### Computed volume per atom and density of crystals of space group P4/nmm

Calculations with r2SCAN+rVV10 in the unnamed plane-wave code gave volume per atom and density for 11 crystals of space group P4/nmm. The table collects the results. Mean atomic masses come from the chemical formula alone.

| crystal | volume per atom (Å³) | mean atomic mass (u) | density (g/cm³) |
|---|---|---|---|
| TaRuN | 11.9 | 99 | 13.820 |
| NiPtGe | 13.4 | 109 | 13.453 |
| GaAuSb | 23.2 | 129 | 9.255 |
| InBi | 30.4 | 162 | 8.844 |
| TiRu | 14.8 | 74 | 8.345 |
| LaNbAlPbO6 | 12.1 | 56 | 7.700 |
| TiAg | 16.9 | 78 | 7.654 |
| LaBiTe2O | 29.0 | 124 | 7.081 |
| LaBiSe2O | 24.9 | 104 | 6.967 |
| LaBiS2O | 22.7 | 86 | 6.260 |
| AgPbSeBr | 37.5 | 118 | 5.248 |

At 37.5 Å³, AgPbSeBr has the largest volume per atom in the table. At the other end stands TaRuN, with 11.9 Å³. A higher mean atomic mass mostly goes with a larger volume per atom. This is a tendency, not a strict rule. Compare TaRuN with TiRu. The mean atomic mass of TaRuN is higher: 99 u against 74 u. The volume per atom of TaRuN is smaller: 11.9 Å³ against 14.8 Å³. Split the table by whether the crystals contain bismuth. The 4 that do have a mean volume per atom of 26.8 Å³. The others have a mean of 18.5 Å³. One element moves down its group in LaBiS2O 22.7 Å³, LaBiSe2O 24.9 Å³, LaBiTe2O 29.0 Å³. The volume per atom climbs at every step.